I ran 17 crystals that contain titanium through VASP at the PBE+U level. The table gives their net spin moment per atom and volume per atom.

```
crystal       structure  net moment per atom (μB)  volume per atom (Å³)
Ti2MnAgF10         Fddd                     0.286                  15.3
Ti2CdFeO6        Pmc2_1                     0.000                  10.9
TiMn3Fe2O8         C2/m                     0.214                  11.7
Ti2V2O7            Ima2                     0.364                  12.4
Ti3CoO7             R-3                     0.273                  11.9
TiNi4SiO8         F-43m                     0.571                  10.1
Ba4EuTi2N6          P-1                     0.538                  19.7
TiFe5O8            R-3m                     0.143                  11.3
Rb6TiVO7             Pc                     0.067                  22.0
Na2Ti4Cr2O13       C2/m                     0.190                  12.3
Ba6Ti5MnO18        P3m1                     0.100                  13.5
Ti7Mn2Ag2O19       C2/m                     0.200                  12.0
Cs6TiCrO7            Pc                     0.133                  24.8
TiVCoO4            Imma                     0.000                  11.2
Ti2Nb6VO21           Cm                     0.033                  13.9
Li4Ti5Ni3O16         Cm                     0.143                  10.3
KTiNiF7            Cmcm                     0.200                  13.5
```

I see no clear link between net spin moment per atom and volume per atom in this table. TiNi4SiO8 has the smallest volume per atom here, 10.1 Å³. At the other end is Cs6TiCrO7, with 24.8 Å³.